# Minimum direct gap and ionisation energy of films with (110) faces

This page collects minimum direct gap and ionisation energy for 9 films with (110) faces. All values come from LAK calculations in VASP. We take the structures from an earlier relaxation with PBE.

```
crystal,crystal structure,film,minimum direct gap (eV),ionisation energy (eV)
GaP(110),zinc blende,5.8 Å,1.3,5.8
AlSb(110),zinc blende,8.8 Å,1.7,5.1
CdSe(110),zinc blende,11.0 Å,1.8,6.1
MgSe(110),rock salt,7.8 Å,2.0,5.5
Cd3Se2S(110),Cmc2_1,8.5 Å,2.2,6.3
AlAs(110),zinc blende,12.2 Å,2.2,5.7
SiC(110),zinc blende,"20.1 Å, H-capped",2.4,5.3
MgO(110),rock salt,18.0 Å,2.5,5.0
TaAlO4(110),C2/m,3.6 Å,4.7,7.7
```

In this table, minimum direct gap and ionisation energy show no clear relation. The 3 crystals that contain aluminium have a mean minimum direct gap of 2.9 eV, the others one of 2.0 eV.